This table gives the elastic constant C13 and bulk modulus of 16 crystals that contain sulfur, as obtained from PET-OMat-S calculations carried out in UPET 0.3.1.

| crystal | structure | C13 (GPa) | bulk modulus (GPa) |
|---|---|---|---|
| Hf4BS2N | P-3m1 | 93.2 | 156 |
| Hf2Ni3S2 | R-3m | 104.1 | 136 |
| AlInS3 | P6_3/mmc | 44.2 | 78 |
| Zn4Be4SeS7 | P3m1 | 40.2 | 75 |
| Zn3SeS2 | I-4m2 | 50.7 | 64 |
| CaCdCu4Sn2S8 | P-42m | 51.5 | 60 |
| In4CdP4S | R3m | 31.9 | 57 |
| AgSbS2 | R3m | 46.5 | 54 |
| MgHgS2 | P3m1 | 35.7 | 53 |
| LaBiS3 | P3m1 | 40.9 | 51 |
| Mg3SeS2 | I-4m2 | 43.8 | 50 |
| SrCaS2 | P4/mmm | 18.9 | 50 |
| Zn2CdTeS2 | P3m1 | 32.9 | 50 |
| Mg2Zn4Te3S3 | P3m1 | 25.1 | 48 |
| NaAlHg2S4 | I-42m | 40.4 | 45 |
| SnSeS | R3m | 15.0 | 35 |

Among the crystals in the table, Hf4BS2N has the highest bulk modulus (156 GPa) and SnSeS has the lowest bulk modulus (35 GPa). Looking down the table, one sees that the bulk modulus mostly follows the elastic constant C13: crystals with a higher elastic constant C13 usually have a higher bulk modulus. A comparison of Mg3SeS2 with In4CdP4S runs against this tendency: Mg3SeS2 has a higher elastic constant C13 (43.8 GPa against 31.9 GPa), and yet its bulk modulus, 50 GPa, is lower than the 57 GPa of In4CdP4S.